Calculations with SevenNet-l3i5 in SevenNet 0.13.0 gave the mean nearest-neighbour distance, elastic constant C11 and elastic constant C13 of 13 crystals that contain zinc, which are listed in the table.

| crystal | structure | mean nearest-neighbour distance (Å) | C11 (GPa) | C13 (GPa) |
|---|---|---|---|---|
| MgZn4Cd3O8 | R-3m | 2.212 | 129.04 | 107 |
| CaZn2Ga2 | P4/nmm | 2.665 | 74.15 | 49 |
| ScZnAu6 | P4/mmm | 2.923 | 135.71 | 118 |
| LiZn2Tl | I4/mmm | 2.872 | 49.81 | 35 |
| ZnCuO2 | P-4m2 | 1.988 | 161.81 | 122 |
| Sc2ZnPbO6 | P-6m2 | 2.064 | 177.10 | 101 |
| ZnSiN2 | R-3m | 2.008 | 533.09 | 122 |
| ZnPbS2 | R-3m | 2.702 | 65.33 | 49 |
| ZnCdNiSn | P3m1 | 2.559 | 74.83 | 42 |
| Na4ZnTe2Cl2 | I4/mmm | 2.766 | 55.41 | 8 |
| ZnSiN2 | P3m1 | 1.791 | 295.83 | 101 |
| ZnCuSn2O6 | R3 | 2.061 | 235.81 | 92 |
| ZnSnAs2 | I-42d | 2.541 | 66.83 | 40 |

Where the elastic constant C13 was higher, the elastic constant C11 was mostly higher too. MgZn4Cd3O8 and ZnCuSn2O6 did not fit this. The elastic constant C13 of MgZn4Cd3O8 was higher (107 GPa against 92 GPa), but its elastic constant C11, 129.04 GPa, was lower than the 235.81 GPa of ZnCuSn2O6.